**Calculated band gap and longitudinal speed of sound of crystals of three elements**

I used VASP 6.6.1 with PBE to calculate the band gap and longitudinal speed of sound of 11 crystals of three elements, and the table lists the results. PBE usually gives band gaps that are smaller than measured.

| crystal | structure | band gap (eV) | longitudinal speed of sound (km/s) |
|---|---|---|---|
| KNa3F4 | Pm-3m | 5.5 | 5.30 |
| Mg2ZrO4 | spinel | 4.5 | 7.41 |
| KLiS | P6_3/mmc | 2.7 | 5.35 |
| CsCdCl3 | cubic perovskite | 1.7 | 3.56 |
| Pb3SeS2 | I4/mmm | 0.4 | 3.42 |
| BaSrCd2 | Heusler | 0.0 | 2.78 |
| LiNiH2 | P4/mmm | 0.0 | 6.67 |
| RuWMo2 | Heusler | 0.0 | 5.52 |
| ZnGeAs2 | P-4m2 | 0.0 | 4.52 |
| LiMg2Ga | Heusler | 0.0 | 4.94 |
| LiAgO | P4/mmm | 0.0 | 4.56 |

The longitudinal speed of sound ranges from 2.78 km/s for BaSrCd2 to 7.41 km/s for Mg2ZrO4. I find no clear connection between the longitudinal speed of sound and the band gap of these crystals. A similar longitudinal speed of sound need not mean a similar band gap. KNa3F4 and KLiS have longitudinal speeds of sound of 5.30 km/s and 5.35 km/s, but band gaps of 5.5 eV and 2.7 eV.